### Calculated maximum gap near the Fermi level and distance to the site's neighbours for point defects in crystals that contain gallium

The maximum gap near the Fermi level and distance to the site's neighbours below were calculated for 17 point defects in crystals that contain gallium with PBEsol, using the unnamed code.

```
crystal      crystal structure                             defect  max. gap near the Fermi level (eV)  mean distance to neighbours (Å)
Al3GaSb2AsP                 Pm         Te-doped, cell of 32 atoms                                0.73                            2.734
Ga3Te2Se                     –                      25% Sb, sheet                                0.85                            2.660
Al3Ga3SbAs5               P3m1                           8.33% Si                                0.22                            2.515
GaInP2                  Pmn2_1         Hg-doped, cell of 32 atoms                                0.84                            2.505
GaAs                  wurtzite         Ag-doped, cell of 36 atoms                                0.20                            2.499
Ga3In4AsP6                  Cm         Si-doped, cell of 28 atoms                                0.73                            2.478
GaS                          –  Ge-doped, sheet, cell of 36 atoms                                1.74                            2.436
YGaO3                     Pnma          S-doped, cell of 40 atoms                                3.31                            2.402
Al3GaO6                     Cm          P-doped, cell of 30 atoms                                2.32                            2.314
Ga2SeS2                 I4_1md         Al-doped, cell of 30 atoms                                2.35                            2.310
AlGaIn2O6                P-6m2         Pb-doped, cell of 40 atoms                                1.00                            2.301
Sc2GaN3                 Cmc2_1         Mg-doped, cell of 36 atoms                                1.22                            2.192
Ga2O3                     C2/m          P-doped, cell of 40 atoms                                1.28                            2.128
ZnGa2O4                 spinel         Cd-doped, cell of 56 atoms                                2.38                            2.109
InGaZnO4                   R3m         Li-doped, cell of 49 atoms                                1.39                            2.043
MgGa2SiN4                I-42m         Ge-doped, cell of 40 atoms                                2.58                            1.912
GaN                   wurtzite         Al-doped, cell of 48 atoms                                1.96                            1.899
```

A larger distance to the site's neighbours tends to go with a smaller maximum gap near the Fermi level. Compare S-doped YGaO3 and Li-doped InGaZnO4: the distance to the site's neighbours of S-doped YGaO3 is larger (2.402 Å against 2.043 Å), but its maximum gap near the Fermi level is larger (3.31 eV against 1.39 eV).